# Calculation of mean nearest-neighbour distance, formation energy and density for crystals that contain bromine

For 14 crystals that contain bromine, the mean nearest-neighbour distance, formation energy and density were calculated with SevenNet-l3i5 using SevenNet 0.13.0, and the values are given below. The values of mean atomic mass were obtained from the formula, not from the calculations.

```
crystal              mean nearest-neighbour distance (Å)  mean atomic mass (u)  formation energy (eV/atom)  density (g/cm³)
Cs3LaBr6 (Fm-3m)                                    3.29                101.71                     −1.9612              3.3
Cs2RbBr3 (I4/mmm)                                   3.58                 98.50                     −1.8622              3.4
Ca6As2I3Br3 (P-4m2)                                 3.00                 72.19                     −1.6610              3.7
Li5Br4Cl (I4/mmm)                                   2.65                 38.98                     −1.6562              3.2
Cs4NbAlBr12 (R-3m)                                  2.80                 89.47                     −1.4828              3.7
Cs3BiSbBr9 (P3m1)                                   3.06                103.47                     −1.3290              4.1
Cs2SnI3Br3 (R3m)                                    3.06                111.66                     −1.1944              4.2
K2WBr6 (Fm-3m)                                      2.82                 82.38                     −1.1486              4.1
RbFeBr4 (P4/mmm)                                    2.71                 76.82                     −0.8456              3.8
GaSnBr5 (Immm)                                      2.64                 83.99                     −0.7436              4.0
Cu2IBr (Pmc2_1)                                     2.53                 83.47                     −0.2680              5.4
Fe2AsBr (P-6m2)                                     2.49                 66.63                      0.0146              6.7
Cu2PBr (R3m)                                        2.31                 59.49                      0.0244              4.9
Cu2BrN (P-4m2)                                      2.10                 55.25                      0.3260              5.4
```

The highest formation energy in the table is found for Cu2BrN (0.3260 eV/atom), the lowest for Cs3LaBr6 (−1.9612 eV/atom). A tendency is seen for the mean nearest-neighbour distance to fall as the formation energy rises: a higher formation energy mostly goes with a smaller mean nearest-neighbour distance. Against the trend, a higher formation energy is found for Cs2SnI3Br3 than for Li5Br4Cl (−1.1944 eV/atom and −1.6562 eV/atom), whereas the mean nearest-neighbour distance of Cs2SnI3Br3 is larger: 3.06 Å, compared with 2.65 Å. It should be kept in mind that the possibility of making all of these crystals is not shown by such calculations. Some of them exist only on paper.